Results for films that contain oxygen: ionisation energy, electron affinity and minimum direct gap

This table collects 9 films that contain oxygen. Their ionisation energy, electron affinity and minimum direct gap were calculated with GPAW at the PBE level. We started from structures that had been relaxed with PBEsol.

```
crystal        crystal structure                    film  ionisation energy (eV)  electron affinity (eV)  minimum direct gap (eV)
Mg2SnO4(100)                Pbam                   7.8 Å                   6.505                   4.708                      1.9
Cd2As2O7(110)               C2/m                  10.9 Å                   7.092                   5.199                      2.1
BaO(001)               rock salt                  16.8 Å                   3.093                   1.000                      2.2
ZnSiO3(001)                 C2/m                  11.0 Å                   7.577                   4.646                      2.9
GaHO2(010)                  Pnma                   6.0 Å                   7.386                   4.371                      3.0
HfTiO4(100)                I-4m2                   7.8 Å                   6.810                   3.733                      3.4
MgO(001)                       –  8 Å, Mg at the surface                   5.349                   1.608                      3.7
RbSO2F(001)               P2_1/m                   6.8 Å                   6.038                   1.623                      4.4
LiBeBO3(010)                 P-1                   4.0 Å                   5.445                   1.057                      4.5
```

On the whole, electron affinity and ionisation energy rise together here: a larger electron affinity usually comes with a higher ionisation energy. The trend does not hold for Mg2SnO4(100) and GaHO2(010). Mg2SnO4(100) has a larger electron affinity than GaHO2(010) (4.708 eV and 4.371 eV). Its ionisation energy of 6.505 eV is still lower than the 7.386 eV of GaHO2(010). Among the crystals in the table, ZnSiO3(001) has the highest ionisation energy at 7.577 eV, and BaO(001) has the lowest at 3.093 eV.